Below are mean nearest-neighbour distance and formation energy of 11 crystals of four elements. None of the values is measured. They were computed in VASP with PBEsol. Mean atomic mass is derived from the formula. It is not an output of the calculations.

```
crystal,mean nearest-neighbour distance (Å),mean atomic mass (u),formation energy (eV/atom)
NiCuIrMo (Pmmm),2.607,102.6,0.0904
MnFeCoNi (P4mm),2.405,57.1,0.0026
CoNi12PdPt2 (Fmm2),2.463,78.7,-0.0046
Sn3TeSeS (Cm),2.915,99.1,-0.3864
ZrCo6SiGe5 (P-6m2),2.400,64.3,-0.4633
KLiH2Se2 (P-4m2),2.012,34.3,-0.5241
Ti3Al2W3C4 (P-3m1),2.215,66.4,-0.5400
ZnFe2Co3O8 (Imm2),1.906,34.4,-1.2389
MnIn2FeO6 (P-6m2),1.992,43.6,-1.5584
NaLiW2O4 (C2/m),2.104,57.7,-1.7862
Sr3Hf2TiO9 (P4/mmm),2.156,54.1,-3.3956
```

For mean nearest-neighbour distance, Sn3TeSeS leads with 2.915 Å. ZnFe2Co3O8 comes last with 1.906 Å. The mean atomic mass and the mean nearest-neighbour distance tend to rise together. Crystals with a higher mean atomic mass mostly have a larger mean nearest-neighbour distance. Compare Ti3Al2W3C4 with MnFeCoNi. The mean atomic mass of Ti3Al2W3C4 is higher, at 66.4 u against 57.1 u. The mean nearest-neighbour distance of Ti3Al2W3C4 is smaller, at 2.215 Å against 2.405 Å. This breaks the trend.